For this report I calculated the densities of states near the Fermi level of 12 crystals that contain tin, using PBE in CP2K 2026.2, and the results are gathered in the table below. Prior to the calculations reported here, each structure was relaxed with rev-vdW-DF2. The column for mean atomic mass follows from the formula alone and did not need any calculation.

| crystal | mean atomic mass (u) | DOS within 0.2 eV of the Fermi level (states/eV per atom) |
|---|---|---|
| Cd3SnTe2Se2 (P4mm) | 109 | 0.25 |
| ZrMoSnSe6 (P3m1) | 87 | 0.26 |
| ReSnS4 (P2/m) | 72 | 0.61 |
| Pt2SnTe6 (P-3m1) | 142 | 0.47 |
| Sn2Te3S (P3m1) | 109 | 0.50 |
| ReSnSe4 (P2/m) | 103 | 0.56 |
| MoSnSe4 (P2/m) | 88 | 0.54 |
| ReSnSe4 (P3m1) | 103 | 0.49 |
| ReSnTe4 (P2/m) | 136 | 0.47 |
| GeSn2C3 (P3m1) | 58 | 0.20 |
| WSnSe4 (P2/m) | 103 | 0.37 |
| Sn2Te2C (I4/mmm) | 101 | 0.37 |

I could not find a clear connection between the mean atomic mass and the density of states near the Fermi level in these results. With nearly equal mean atomic mass, 87 u for ZrMoSnSe6 and 88 u for MoSnSe4, the two crystals still have a clearly different density of states near the Fermi level, 0.26 states/eV per atom and 0.54 states/eV per atom.